The following values are calculated, not measured: density of states near the Fermi level, mean nearest-neighbour distance and work function for 10 films with (110) faces that contain lithium, obtained with r2SCAN in the unnamed plane-wave code.

| crystal | crystal structure | film | DOS within 0.2 eV of the Fermi level (states/eV per atom) | mean nearest-neighbour distance (Å) | work function (eV) |
|---|---|---|---|---|---|
| LiGaAu(110) | half-Heusler | 14.9 Å | 0.436 | 2.57 | 3.54 |
| Li2GaAu(110) | F-43m | 10.9 Å | 0.338 | 2.60 | 3.88 |
| LiAg(110) | CsCl type | 6.7 Å | 0.276 | 2.66 | 3.54 |
| Li2PtSb(110) | F-43m | 13.5 Å | 0.327 | 2.64 | 4.10 |
| LiNi2Sn(110) | Heusler | 6.4 Å | 0.540 | 2.45 | 4.14 |
| Li5Sc2(110) | – | 11 Å, Sc at the surface | 1.050 | 3.04 | 3.21 |
| Li5Cd2(110) | – | 11 Å, Cd at the surface | 0.483 | 2.87 | 3.86 |
| Li(110) | – | 11 Å, Li at the surface | 0.476 | 3.05 | 2.91 |
| LiHf2Cd(110) | – | 9 Å, Li at the surface | 0.943 | 2.92 | 3.45 |
| Li5Mg2(110) | – | 11 Å, Mg at the surface | 0.496 | 3.05 | 3.60 |

On the whole, the mean nearest-neighbour distance runs against the work function: where the work function is larger, the mean nearest-neighbour distance is usually smaller. This does not hold for Li5Cd2(110) and LiGaAu(110). Although the work function of Li5Cd2(110) is larger (3.86 eV compared with 3.54 eV), its mean nearest-neighbour distance is larger (2.87 Å compared with 2.57 Å). Li5Mg2(110) and LiHf2Cd(110) form a further exception: Li5Mg2(110) has the larger work function (3.60 eV against 3.45 eV), yet its mean nearest-neighbour distance of 3.05 Å is larger than the 2.92 Å of LiHf2Cd(110).